Crystals that contain selenium and their densities of states near the Fermi level

We calculated the densities of states near the Fermi level of 7 crystals that contain selenium with LDA (VWN), using FLEUR, and collected the results in the table. The structures themselves were relaxed with LDA, not with the method used for the values. Mean atomic masses were taken from the formulas, not from the calculations.

| crystal | mean atomic mass (u) | DOS within 0.2 eV of the Fermi level (states/eV per atom) |
|---|---|---|
| Mg4P2Se (P4/mmm) | 34.0 | 0.425 |
| Sc2ZrAs2Se2 (Pmmm) | 69.8 | 0.378 |
| ReMoSe2C2 (P2/m) | 77.4 | 0.382 |
| Mg4Bi2Se (P4/mmm) | 84.9 | 0.373 |
| Na2Hg2SeC (P-6m2) | 89.7 | 0.274 |
| CdSnTeSe (Pmm2) | 109.4 | 0.144 |
| InTlSe2 (I4/mcm) | 119.3 | 0.291 |

The highest density of states near the Fermi level in the table belongs to Mg4P2Se (0.425 states/eV per atom), the lowest to CdSnTeSe (0.144 states/eV per atom). Where the density of states near the Fermi level is higher, the mean atomic mass is usually lower. Sc2ZrAs2Se2 and ReMoSe2C2 break the rule: ReMoSe2C2 has a higher density of states near the Fermi level (0.382 states/eV per atom against 0.378 states/eV per atom) and still a higher mean atomic mass (77.4 u against 69.8 u).